For 14 films with (110) faces we computed the work function, density of states near the Fermi level and surface energy at the PBE level in Quantum ESPRESSO 7.5. The results are given in the following table.

```json
[
  {"crystal": "Mg4CdAg5(110)", "crystal structure": "P4/mmm", "film": "7.1 Å", "work function (eV)": 4.0, "DOS within 0.2 eV of the Fermi level (states/eV per atom)": 0.36, "surface energy (J/m²)": 0.752},
  {"crystal": "FeCo2Pd(110)", "crystal structure": "P4mm", "film": "3.7 Å", "work function (eV)": 4.7, "DOS within 0.2 eV of the Fermi level (states/eV per atom)": 1.01, "surface energy (J/m²)": 1.988},
  {"crystal": "Au(110)", "crystal structure": "fcc", "film": "13.3 Å", "work function (eV)": 5.0, "DOS within 0.2 eV of the Fermi level (states/eV per atom)": 0.28, "surface energy (J/m²)": 0.922},
  {"crystal": "ZrCrRu2(110)", "crystal structure": "P4/mmm", "film": "4.5 Å", "work function (eV)": 4.1, "DOS within 0.2 eV of the Fermi level (states/eV per atom)": 1.24, "surface energy (J/m²)": 1.854},
  {"crystal": "YAlSi(110)", "crystal structure": "Cmcm", "film": "7.5 Å", "work function (eV)": 3.9, "DOS within 0.2 eV of the Fermi level (states/eV per atom)": 0.57, "surface energy (J/m²)": 1.411},
  {"crystal": "AlNiAg(110)", "crystal structure": "I4mm", "film": "6.4 Å", "work function (eV)": 4.6, "DOS within 0.2 eV of the Fermi level (states/eV per atom)": 0.41, "surface energy (J/m²)": 1.181},
  {"crystal": "ZnCu4(110)", "crystal structure": "I4/m", "film": "4.1 Å", "work function (eV)": 4.2, "DOS within 0.2 eV of the Fermi level (states/eV per atom)": 0.33, "surface energy (J/m²)": 1.595},
  {"crystal": "MnNi(110)", "crystal structure": "P4/mmm", "film": "6.2 Å", "work function (eV)": 4.5, "DOS within 0.2 eV of the Fermi level (states/eV per atom)": 0.66, "surface energy (J/m²)": 1.738},
  {"crystal": "LuSe(110)", "crystal structure": "rock salt", "film": "8.0 Å", "work function (eV)": 3.3, "DOS within 0.2 eV of the Fermi level (states/eV per atom)": 0.56, "surface energy (J/m²)": 0.807},
  {"crystal": "WMoSi3Ge(110)", "crystal structure": "P4mm", "film": "4.6 Å", "work function (eV)": 4.5, "DOS within 0.2 eV of the Fermi level (states/eV per atom)": 0.72, "surface energy (J/m²)": 2.009},
  {"crystal": "Al2RhRu(110)", "crystal structure": "P4/mmm", "film": "4.2 Å", "work function (eV)": 4.7, "DOS within 0.2 eV of the Fermi level (states/eV per atom)": 1.03, "surface energy (J/m²)": 2.225},
  {"crystal": "TaWMo2(110)", "crystal structure": "Heusler", "film": "6.8 Å", "work function (eV)": 4.7, "DOS within 0.2 eV of the Fermi level (states/eV per atom)": 1.10, "surface energy (J/m²)": 3.043},
  {"crystal": "NaTl(110)", "crystal structure": "CsCl type", "film": "10.9 Å", "work function (eV)": 2.9, "DOS within 0.2 eV of the Fermi level (states/eV per atom)": 0.55, "surface energy (J/m²)": 0.262},
  {"crystal": "TiW2(110)", "crystal structure": "C2/m", "film": "7.8 Å", "work function (eV)": 3.9, "DOS within 0.2 eV of the Fermi level (states/eV per atom)": 1.12, "surface energy (J/m²)": 2.965}
]
```

- The highest surface energy in the table belongs to TaWMo2(110) (3.043 J/m²), and the lowest to NaTl(110) (0.262 J/m²).
- As a rule of thumb for this table, the higher the density of states near the Fermi level, the higher the surface energy, although the trend is not strict.
- The trend does not hold for LuSe(110) and ZnCu4(110). The density of states near the Fermi level is 0.56 states/eV per atom for LuSe(110) and 0.33 states/eV per atom for ZnCu4(110), while the surface energy is 0.807 J/m² for LuSe(110), which is lower than the 1.595 J/m² of ZnCu4(110).
- Likewise, ZrCrRu2(110) has a higher density of states near the Fermi level than Al2RhRu(110) (1.24 states/eV per atom vs. 1.03 states/eV per atom) but a surface energy that is lower (1.854 J/m² vs. 2.225 J/m²).
- The 3 crystals that contain tungsten have a mean surface energy of 2.672 J/m², compared with 1.340 J/m² for the others.